### Crystals that contain tantalum: mean nearest-neighbour distances

The table below lists the calculated mean nearest-neighbour distances of 7 crystals that contain tantalum, obtained with PBEsol in VASP. Mean atomic masses need no calculation of this kind, since they follow from the formula.

| crystal | structure | mean nearest-neighbour distance (Å) | mean atomic mass (u) |
|---|---|---|---|
| ScHf2TaO8 | I-4 | 2.001 | 59 |
| TaNb2N3 | Cmmm | 2.174 | 68 |
| TaVO5 | I4mm | 1.799 | 45 |
| TiTaO4 | P-4m2 | 1.977 | 49 |
| TaMo | P4/nmm | 2.746 | 138 |
| Sr2TaAlS6 | C2/m | 2.495 | 58 |
| Ta3AlCo6Ir2 | Cm | 2.406 | 109 |

If the rows are compared pairwise, the one with the larger mean nearest-neighbour distance usually also has the higher mean atomic mass. Compare Sr2TaAlS6 with TaNb2N3. With 2.495 Å against 2.174 Å, Sr2TaAlS6 has the larger mean nearest-neighbour distance, and still its mean atomic mass is lower: 58 u against 68 u. Reading down the column, TaMo has the largest mean nearest-neighbour distance, 2.746 Å, and TaVO5 the smallest, 1.799 Å.